For 11 films with (110) faces, the ionisation energy, electron affinity and band gap given below were calculated with PBE using VASP 6.6.1. Before these calculations, the structures were relaxed with PBEsol.

\begin{tabular}{lrrrrr}
\hline
crystal & crystal structure & film & ionisation energy (eV) & electron affinity (eV) & band gap (eV) \\
\hline
CsBr(110) & CsCl type & 12.0 Å & 5.2 & 1.21 & 3.98 \\
InSb(110) & zinc blende & 13.8 Å & 4.5 & 3.95 & 0.54 \\
InAs(110) & zinc blende & 4.3 Å & 5.1 & 3.52 & 1.54 \\
AlSb(110) & zinc blende & 10.9 Å & 4.8 & 4.34 & 0.48 \\
InN(110) & zinc blende & 5.3 Å & 5.1 & 4.51 & 0.63 \\
HfSiO4(110) & F-43m & 11.6 Å & 5.5 & 4.68 & 0.84 \\
ZrO2(110) & I4\_1/amd & 8.5 Å & 6.3 & 2.68 & 3.63 \\
ZnS(110) & zinc blende & 17.1 Å & 6.0 & 3.63 & 2.38 \\
ZnF2(110) & rutile & 6.7 Å & 8.3 & 4.97 & 3.37 \\
SiTe2(110) & I-42d & 6.7 Å & 5.1 & 4.10 & 1.02 \\
NaLiCl2(110) & P4/mmm & 13.4 Å & 6.7 & 1.32 & 5.38 \\
\hline
\end{tabular}

Band gap and ionisation energy tend to rise together, a larger band gap mostly going with a higher ionisation energy. CsBr(110) departs from this: its band gap is larger than that of ZnS(110) (3.98 eV against 2.38 eV), yet its ionisation energy is lower (5.2 eV against 6.0 eV). The band gap ranges from 0.48 eV for AlSb(110) to 5.38 eV for NaLiCl2(110).